In this section we turn to 9 films with (10-10) faces, whose electron affinity, surface energy and minimum direct gap were calculated with PBEsol using VASP and are set out in the table below.

\begin{tabular}{lrrrrr}
\hline
crystal & crystal structure & film & electron affinity (eV) & surface energy (J/m²) & minimum direct gap (eV) \\
\hline
RbZnBr3(10-10) & P6\_3/mmc & 6.4 Å & 2.249 & 0.087 & 3.4 \\
Al2GaB3N6(10-10) & P31m & 8.6 Å & 2.516 & 1.015 & 2.6 \\
MgZn3Cd2S6(10-10) & P31m & 11.7 Å & 3.932 & 0.384 & 2.2 \\
Al2GaInO6(10-10) & P-3m1 & 5.5 Å & 4.627 & 1.009 & 1.7 \\
Al6SbAs3P2(10-10) & P31m & 12.0 Å & 3.914 & 0.780 & 1.5 \\
GaInO3(10-10) & P6\_3/mmc & 8.6 Å & 5.004 & 1.003 & 1.3 \\
In6SbAs2P3(10-10) & P31m & 12.8 Å & 4.106 & 0.498 & 0.8 \\
GaInCu2O4(10-10) & P-3m1 & 13.6 Å & 4.704 & 0.559 & 0.7 \\
Al2Ga3SbAs3N3(10-10) & P31m & 10.3 Å & 4.215 & 0.045 & 0.2 \\
\hline
\end{tabular}

Among these crystals the electron affinity is largest for GaInO3(10-10), at 5.004 eV, and smallest for RbZnBr3(10-10), at 2.249 eV. Comparing the minimum direct gap with the electron affinity, one finds that a larger minimum direct gap goes with a smaller electron affinity in most of the table. Compare GaInO3(10-10) and Al2Ga3SbAs3N3(10-10). Although the minimum direct gap of GaInO3(10-10) is larger (1.3 eV against 0.2 eV), its electron affinity (5.004 eV) is larger than the 4.215 eV of Al2Ga3SbAs3N3(10-10). Averaged over the 3 crystals that contain oxygen, the electron affinity comes to 4.778 eV, compared with 3.489 eV for the remainder.